The table holds calculated ionisation energy, minimum direct gap and electron affinity of 10 films with (11-20) faces. Method: r2SCAN. Program: GPAW. The crystal structures were relaxed beforehand with PBEsol, a different method.

```
crystal         crystal structure              film  ionisation energy (eV)  minimum direct gap (eV)  electron affinity (eV)
Na3YCl6(11-20)                R-3             3.5 Å                    7.03                     5.36                    1.67
Ge(11-20)                P6_3/mmc   6.0 Å, H-capped                    5.15                     2.59                    2.90
CdS(11-20)               wurtzite            10.3 Å                    6.32                     2.19                    4.13
GaInP2(11-20)                P3m1             6.0 Å                    5.74                     1.64                    4.42
GaSb(11-20)              wurtzite             8.6 Å                    5.01                     1.54                    3.85
BeGeAs2(11-20)                R3m             3.8 Å                    5.56                     1.54                    4.44
SiGeSn2(11-20)                R3m   8.6 Å, H-capped                    4.71                     1.43                    3.40
SiGe3(11-20)                 P3m1  11.8 Å, H-capped                    4.56                     1.39                    3.39
AlGaAsN(11-20)               P3m1             7.0 Å                    5.09                     1.32                    3.77
Si2Ge5C(11-20)               P3m1             9.4 Å                    4.96                     0.55                    4.53
```

A larger minimum direct gap mostly goes with a higher ionisation energy. Compare Ge(11-20) and GaInP2(11-20). For Ge(11-20), the minimum direct gap is 2.59 eV, for GaInP2(11-20) it is 1.64 eV. So the minimum direct gap of Ge(11-20) is larger. But the ionisation energy of Ge(11-20), 5.15 eV, is lower than that of GaInP2(11-20), 5.74 eV.

Of the crystals in the table, 3 contain silicon. Mean minimum direct gap of this group: 1.12 eV. Mean minimum direct gap of the others: 2.31 eV. Na3YCl6(11-20) has the largest minimum direct gap in the table, 5.36 eV. The smallest minimum direct gap belongs to Si2Ge5C(11-20), with 0.55 eV.